Computed static permittivity and bulk modulus for crystals of space group P-3m1

The table lists the static permittivity and bulk modulus of 14 crystals of space group P-3m1. All values were calculated with PBEsol in VASP.

| crystal | static relative permittivity | bulk modulus (GPa) |
|---|---|---|
| Cs2NaBr3 | 6.89 | 14 |
| Cs2LiGaH6 | 8.88 | 21 |
| Na2AgI3 | 9.81 | 24 |
| BaLi2S2 | 10.51 | 42 |
| Ba2MgS3 | 16.91 | 53 |
| Mg3AsP | 22.21 | 60 |
| Sc2GaInO6 | 25.99 | 168 |
| Zr2CN4 | 18.61 | 170 |
| AlGaCu2O4 | 9.96 | 174 |
| Ti2CN4 | 29.64 | 184 |
| YbYAl2O6 | 15.58 | 191 |
| Ce2SnO6 | 26.49 | 193 |
| AlGa2InO6 | 16.57 | 197 |
| Sc2GaN3 | 46.54 | 217 |

- Crystals with a higher bulk modulus mostly have a higher static permittivity as well.
- An exception is AlGaCu2O4. Its bulk modulus of 174 GPa is higher than the 53 GPa of Ba2MgS3. Its static permittivity of 9.96 is lower than the 16.91 of Ba2MgS3.
- Compare YbYAl2O6 with Mg3AsP. The bulk modulus is 191 GPa for YbYAl2O6 and 60 GPa for Mg3AsP. YbYAl2O6 thus has the higher bulk modulus. Its static permittivity is nevertheless lower, with 15.58 versus 22.21. This is another exception.
- Sc2GaN3 has the highest static permittivity, with 46.54. Cs2NaBr3 has the lowest, with 6.89.
- Split the table into two groups. The 3 crystals that contain nitrogen have a mean static permittivity of 31.60. The rest have a mean of 15.44.